# Lattice parameter b and lattice parameter a for a set of crystals of space group I2_12_12_1 that contain arsenic

We report the lattice parameter b and lattice parameter a of 6 crystals of space group I2_12_12_1 that contain arsenic, calculated at the SevenNet-0 level with SevenNet. The formula alone determines the mean atomic mass listed in the table.

| crystal | b (Å) | mean atomic mass (u) | a (Å) |
|---|---|---|---|
| GaInSbAs | 6.20 | 95 | 6.187 |
| ZnSnSbAs | 6.10 | 95 | 6.044 |
| MgGeAsP | 5.93 | 51 | 5.799 |
| GaInAsP | 5.83 | 73 | 5.862 |
| AlGaAsP | 5.62 | 51 | 5.624 |
| GaInAsN | 5.44 | 68 | 5.384 |

The data show a tendency for lattice parameter b to be larger where lattice parameter a is larger. An exception is GaInAsP, whose lattice parameter a of 5.862 Å exceeds that of MgGeAsP (5.799 Å), yet whose lattice parameter b (5.83 Å) is smaller than that of MgGeAsP (5.93 Å). The largest lattice parameter b in the table belongs to GaInSbAs (6.20 Å), the smallest to GaInAsN (5.44 Å).